### Table of computed maximum zone-centre phonon frequency without LO shift, formation energy and minimum optical phonon frequency for crystals of space group P-3m1 that contain selenium

This table collects the calculated maximum zone-centre phonon frequency without LO shift, formation energy and minimum optical phonon frequency of 16 crystals of space group P-3m1 that contain selenium. UPET serves for all calculations, which use PET-OMat-S.

\begin{tabular}{lrrr}
\hline
crystal & max. phonon at Γ, no LO shift (cm⁻¹) & formation energy (eV/atom) & min. optical phonon at Γ (cm⁻¹) \\
\hline
ZnHg2TeSe2 & 132.28 & -0.1118 & -64.4 \\
Cr2TeSe & 220.79 & -0.1422 & 52.4 \\
HgSn2Se3 & 162.27 & -0.2053 & -38.0 \\
Zn3TeSe2 & 158.47 & -0.3154 & -51.4 \\
Sn3Te2Se & 137.71 & -0.3402 & -34.5 \\
ZnCd2TeSe2 & 150.51 & -0.3582 & -38.9 \\
ZnPb2Te2Se & 143.62 & -0.3713 & -30.9 \\
Sn3TeSe2 & 151.72 & -0.3879 & -35.3 \\
Pb3Te2Se & 125.41 & -0.4600 & 13.6 \\
ZnPb2SeS2 & 230.54 & -0.4651 & -53.0 \\
Sn2PbSe2S & 183.11 & -0.4709 & -31.5 \\
Pb6SeS5 & 222.88 & -0.5539 & 24.2 \\
TiCrSe2 & 234.86 & -0.6827 & 158.8 \\
Mg3Te2Se & 281.40 & -0.9307 & 59.4 \\
Mg2CdSe3 & 300.72 & -0.9684 & 58.4 \\
Ba3SeS2 & 223.41 & -2.0712 & 58.9 \\
\hline
\end{tabular}

Of all entries, ZnHg2TeSe2 shows the highest formation energy, at −0.1118 eV/atom, while Ba3SeS2 shows the lowest formation energy, at −2.0712 eV/atom. A higher minimum optical phonon frequency mostly goes with a lower formation energy in this set. One exception is Cr2TeSe: its minimum optical phonon frequency is higher than that of ZnPb2SeS2 (52.4 cm⁻¹ against −53.0 cm⁻¹), yet its formation energy is higher (−0.1422 eV/atom against −0.4651 eV/atom). Mg2CdSe3 and Ba3SeS2 show that a similar minimum optical phonon frequency (58.4 cm⁻¹, 58.9 cm⁻¹) does not imply a similar formation energy (−0.9684 eV/atom, −2.0712 eV/atom). The 4 crystals that contain sulfur have a mean formation energy of −0.8903 eV/atom, and the remaining ones a mean formation energy of −0.4395 eV/atom. A minus sign in front of a frequency marks it as imaginary. Such a mode means that the crystal is unstable in the structure listed.